Minimum direct gaps for a set of crystals of space group P-4m2 that contain phosphorus

For 11 crystals of space group P-4m2 that contain phosphorus, the table gives minimum direct gaps as calculated with G0W0@PBE in VASP. The structures were relaxed beforehand with PBEsol. Unlike the other columns, the mean atomic mass comes from the formula alone.

```
crystal     mean atomic mass (u)  minimum direct gap (eV)
Ga2SbP                        73                     0.74
B2SbP                         44                     1.18
B2PN                          17                     1.27
Al4Sb3P                       63                     1.38
AlBP2                         25                     1.47
Ga4As3P                       67                     1.57
Al3InAs2P2                    51                     1.88
Al2Ga3InP6                    47                     2.02
Al3GaAs2P2                    45                     2.07
Al2AsP                        40                     2.09
Ga4AsP3                       56                     2.12
```

- The mean atomic mass does not follow the minimum direct gap in any clear way here.
- For the 3 crystals that contain antimony, the mean minimum direct gap is 1.10 eV. For the rest it is 1.81 eV.
- Of all entries, Ga4AsP3 has the largest minimum direct gap (2.12 eV) and Ga2SbP the smallest (0.74 eV).